The following table gives the Young's modulus, density, elastic constant C12 and longitudinal speed of sound for 11 crystals of three elements. These values come from PET-OMat-S calculations carried out in UPET 0.3.1.

```
crystal    structure  Young's modulus (GPa)  density (g/cm³)  C12 (GPa)  longitudinal speed of sound (km/s)
TiTaRu2      Heusler                 199.51            11.70        185                                5.27
MgZnTe2        P-4m2                  42.69             4.47         19                                3.66
ZrCoSi2       P4/mmm                 141.79             5.99        113                                5.84
Fe5Co3Ni2     P4/mmm                 168.26             8.32        132                                5.43
Zr2TaP3       I4/mmm                 182.17             7.15        156                                5.81
Ti2AlRu      Heusler                  83.18             6.03         90                                5.53
VMoP2           P3m1                 316.06             6.23         88                                7.58
TiNi4W         F-43m                 248.86            10.46        153                                5.66
Hf4Pt7Ge6      Im-3m                  42.89            14.41        150                                3.53
Li8TaO6          R-3                 135.33             4.16         76                                6.43
TaNbRu2       P4/mmm                 202.42            12.22        149                                5.16
```

The elastic constant C12 mostly increases together with the density. Compared with Zr2TaP3, TaNbRu2 has a higher density (12.22 g/cm³ against 7.15 g/cm³) but a lower elastic constant C12 (149 GPa against 156 GPa), contrary to the trend.